Calculated mean nearest-neighbour distance, interlayer binding energy and ionisation energy of sheets that contain selenium

Using GPAW 26.7.0 at the r2SCAN+D3(BJ) level, we calculated the mean nearest-neighbour distance, interlayer binding energy and ionisation energy of 6 sheets that contain selenium. The results are tabulated below.

| crystal | form | mean nearest-neighbour distance (Å) | binding energy of the two layers (J/m²) | ionisation energy (eV) |
|---|---|---|---|---|
| HfTeSe | parallel, Se over Se | 2.7395 | 0.32 | 4.93 |
| GaSe | parallel, Se over Ga | 2.4457 | 0.25 | 5.73 |
| Bi2TeSe2 | turned 180°, Se over Te | 2.9376 | 0.30 | 5.82 |
| Al2SeS | parallel, Se over a hollow | 2.3777 | 0.24 | 6.00 |
| SnSe2 | turned 180°, Se over Se | 2.7081 | 0.17 | 6.31 |
| GeSe2 | parallel, Se over a deeper Se | 2.5505 | 0.31 | 5.86 |

At 6.31 eV, the ionisation energy of SnSe2 is the highest in the set. At the other end, HfTeSe has an ionisation energy of 4.93 eV. There is a broad tendency for a higher interlayer binding energy to go with a lower ionisation energy. For GeSe2 and GaSe the pattern is reversed: GeSe2 has the higher interlayer binding energy (0.31 J/m² vs 0.25 J/m²) but the higher ionisation energy (5.86 eV vs 5.73 eV).